Calculated volume per atom and elastic constant C33 of crystals of space group I422

Calculations with PET-OMat-S in UPET 0.3.1 yield the volume per atom and elastic constant C33 of the 9 crystals of space group I422 in the table. The mean atomic mass is not a result of the calculations but follows from the formula.

| crystal | volume per atom (Å³) | C33 (GPa) | mean atomic mass (u) |
|---|---|---|---|
| Al4CuIr | 15.5 | 170 | 60.6 |
| Al4CuRh | 15.4 | 146 | 45.7 |
| Al4CuAu | 16.3 | 139 | 61.4 |
| ScNbGe4 | 19.3 | 115 | 71.4 |
| NiRhPb4 | 22.6 | 106 | 165.1 |
| ScNbPb4 | 26.1 | 95 | 161.1 |
| AuRhPb4 | 24.7 | 91 | 188.1 |
| HgPdPb4 | 27.4 | 90 | 189.3 |
| Nb2Se8I | 28.7 | 74 | 85.9 |

A larger volume per atom mostly goes with a lower elastic constant C33. The tendency does not hold for Al4CuIr and Al4CuRh: the volume per atom of Al4CuIr is larger (15.5 Å³ against 15.4 Å³), but its elastic constant C33, 170 GPa, is higher than that of Al4CuRh, 146 GPa. No crystal in the table exceeds the elastic constant C33 of Al4CuIr (170 GPa), and none falls below that of Nb2Se8I (74 GPa). The 3 crystals that contain copper have a mean elastic constant C33 of 152 GPa, the others one of 95 GPa.